For 13 crystals that contain nitrogen, the table shows the densities of states near the Fermi level. These were obtained from LDA calculations in SIESTA. Before these calculations, the structures were relaxed with PBEsol. The mean atomic mass in the table was not calculated. It is taken from the formula.

```
crystal	structure	DOS within 0.2 eV of the Fermi level (states/eV per atom)	mean atomic mass (u)
ZrHf3N4	Pm-3m	0.31	85
Ta4VN5	I4/m	0.49	84
Hf3TiN4	Pm-3m	0.36	80
Zr2HfN3	P-3m1	0.29	67
Zr2N	rutile	0.52	65
TaCrN2	Cm	0.69	65
ZrHfTiN3	Imm2	0.37	60
VRuN	P4/nmm	0.77	55
CuAg2BN2	I4/mmm	0.39	53
Zr3CN2	P-3m1	0.30	52
LiAg2BN2	I4/mmm	0.19	44
NbVN2	P-6m2	0.17	43
Ti2VCN2	I4mm	0.43	31
```

No clear link between the density of states near the Fermi level and the mean atomic mass can be seen here. The density of states near the Fermi level ranges from 0.17 states/eV per atom for NbVN2 to 0.77 states/eV per atom for VRuN.